Mean nearest-neighbour distance and band gap for a set of crystals that contain aluminium

For 9 crystals that contain aluminium, the following table gives the mean nearest-neighbour distance and band gap as calculated with r2SCAN in VASP 6.6.1.

```
crystal       structure  mean nearest-neighbour distance (Å)  band gap (eV)
Al2Cu9Ru          P-3m1                                2.477          0.000
ThLuAl6           P-6m2                                2.823          0.000
Al4NiCu2Rh         Pmm2                                2.519          0.000
Ti2Ta2AlRu5        Amm2                                2.642          0.000
Al5Ga3Sb3As5         Cm                                2.504          0.656
Al3Ga2In2Sb7      I-4m2                                2.699          0.809
TaAlO4             P2/c                                1.898          4.165
LaY2AlO6         Pmn2_1                                1.985          4.306
Al7BN8             P3m1                                1.790          4.476
```

Crystals with a larger mean nearest-neighbour distance tend to have a smaller band gap, though the relation is not strict. An exception is Al3Ga2In2Sb7: its mean nearest-neighbour distance of 2.699 Å is larger than that of Al2Cu9Ru (2.477 Å), while its band gap of 0.809 eV is larger than that of Al2Cu9Ru (0.000 eV).

Some of these crystals exist only on paper, and calculations of this kind do not show which of them can be made.